# Calculated formation energy, band gap on the k-point mesh and volume per atom for crystals that contain fluorine

This entry records formation energy, band gap on the k-point mesh and volume per atom of 8 crystals that contain fluorine. The values were calculated with PBE+U, using VASP. Gaps under 0.1 eV are given as zero.

```
crystal,structure,formation energy (eV/atom),gap on the k-point mesh (eV),volume per atom (Å³)
MnGaTl2F7,Imma,-2.662,3.2,16.6
K2Mn2F7,Imma,-2.995,0.2,15.8
CsAlCoF6,Imma,-3.260,3.3,15.2
KGdF4,Pnma,-3.976,7.0,15.0
Ga4Ni3O6F6,I-43m,-1.863,0.2,14.4
NaVAg2F6,P2_1/c,-2.402,1.8,14.2
ZnCoAgF6,P-31c,-2.065,0.0,12.8
LiVNiF6,P4_2nm,-2.949,2.6,11.4
```

Of the crystals listed, KGdF4 had the largest band gap on the k-point mesh, 7.0 eV, and ZnCoAgF6 the smallest band gap on the k-point mesh, 0.0 eV. In most pairs of crystals, the one with the higher formation energy had the smaller band gap on the k-point mesh. The comparison of MnGaTl2F7 with K2Mn2F7 ran the other way. With -2.662 eV/atom against -2.995 eV/atom, MnGaTl2F7 had the higher formation energy, yet its band gap on the k-point mesh of 3.2 eV was larger than the 0.2 eV of K2Mn2F7.